# Calculated outward shift of the neighbours, maximum shift of a host atom and defect formation energy for point defects in crystals that contain barium

The values in the table are computed ones: the outward shift of the neighbours, maximum shift of a host atom and defect formation energy of 18 point defects in crystals that contain barium, from PBE runs in VASP.

\begin{tabular}{lrrrrr}
\hline
crystal & crystal structure & defect & mean outward shift of neighbours (Å) & max. shift of a host atom (Å) & defect formation energy (eV) \\
\hline
BaSnO3 & cubic perovskite & O vacancy, cell of 39 atoms & 0.0 & 0.08 & 3.5 \\
BaHfFe2Si2 & P4mm & Hf vacancy, cell of 23 atoms & 0.0 & 0.09 & 2.2 \\
Ba2SrTi3O9 & Pmm2 & O vacancy (site 5 of 6), cell of 29 atoms & 0.1 & 0.12 & 5.5 \\
Ba2HfTiO6 & Amm2 & Ba vacancy, cell of 29 atoms & 0.1 & 0.12 & 8.4 \\
Ba2ZrTiO6 & Fm-3m & Zr vacancy, cell of 39 atoms & 0.1 & 0.14 & 14.8 \\
BaSrTi2O6 & P4mm & O vacancy (site 1 of 4), cell of 29 atoms & 0.1 & 0.15 & 5.3 \\
BaTiO3 & P6\_3/mmc & O vacancy (site 2 of 2), cell of 29 atoms & 0.1 & 0.17 & 4.7 \\
BaYCu2O5 & P4/mmm & O vacancy (site 2 of 2), cell of 35 atoms & 0.2 & 0.19 & 0.7 \\
Ba2LaTaCu2O8 & P4/mmm & Ba vacancy, cell of 27 atoms & 0.0 & 0.22 & 7.2 \\
BaAl5O9 & P6\_3/mmc & O vacancy (site 3 of 3), cell of 29 atoms & 0.2 & 0.24 & 1.1 \\
Ba2NbSnO6 & P4/mmm & Ba vacancy, cell of 29 atoms & 0.1 & 0.25 & 2.8 \\
Ba2ZnHgO4 & P4/mmm & O vacancy (6-fold site), +2\% biaxial strain in the (001) plane, cell of 31 atoms & 0.1 & 0.26 & 3.2 \\
CsBaSb4 & Pm & Cs-on-Ba antisite, cell of 36 atoms & 0.1 & 0.29 & 1.9 \\
BaPbSO6 & F-43m & Ba vacancy, cell of 35 atoms & 0.2 & 0.52 & 6.6 \\
BaPd2As2 & I4/mmm & As vacancy, cell of 24 atoms & 0.5 & 0.61 & 0.9 \\
BaCuB2O5 & C2 & O vacancy (site 1 of 3), cell of 26 atoms & -0.3 & 0.67 & 5.3 \\
BaTiTe2H2 & Pmm2 & Te vacancy (10-fold site), +0.75\% biaxial strain in the (100) plane, cell of 23 atoms & -0.1 & 0.71 & 1.5 \\
BaSn2PbO6 & Amm2 & Sn vacancy, cell of 29 atoms & 0.2 & 0.86 & 6.6 \\
\hline
\end{tabular}

Sorted from the highest defect formation energy to the lowest defect formation energy, the list starts with the Zr vacancy in Ba2ZrTiO6 at 14.8 eV and ends with the O vacancy in BaYCu2O5 at 0.7 eV. The maximum shift of a host atom does not follow the defect formation energy in any clear way across these crystals. These are neutral defects. Their energies are taken relative to the pure elements, with which atoms are exchanged.